# Calculated maximum zone-centre phonon frequency without LO shift, elastic constant C13 and lattice parameter a for crystals of space group P-4m2 that contain tungsten

I calculated the maximum zone-centre phonon frequency without LO shift, elastic constant C13 and lattice parameter a of 7 crystals of space group P-4m2 that contain tungsten with MACE-MPA-0, using MACE, and the table lists the results.

```
crystal	max. phonon at Γ, no LO shift (cm⁻¹)	C13 (GPa)	a (Å)
Co3Pd3PtW	211.1	151.05	3.779
Fe3Co3PtW	218.0	154.03	3.625
FeCo3Cu3W	249.6	145.94	3.616
Co3Ni3PtW	223.7	163.62	3.623
VWC2	606.0	161.42	3.188
WGeC2	577.5	181.65	3.232
WSiC2	698.1	156.92	3.130
```

- Ranking the crystals by maximum zone-centre phonon frequency without LO shift gives precisely the ranking by lattice parameter a, turned upside down.
- Of the crystals listed, WSiC2 has the highest maximum zone-centre phonon frequency without LO shift, 698.1 cm⁻¹, and Co3Pd3PtW the lowest, 211.1 cm⁻¹.
- Taking only the 3 crystals that contain carbon, I get a mean maximum zone-centre phonon frequency without LO shift of 627.2 cm⁻¹. For the rest the mean is 225.6 cm⁻¹.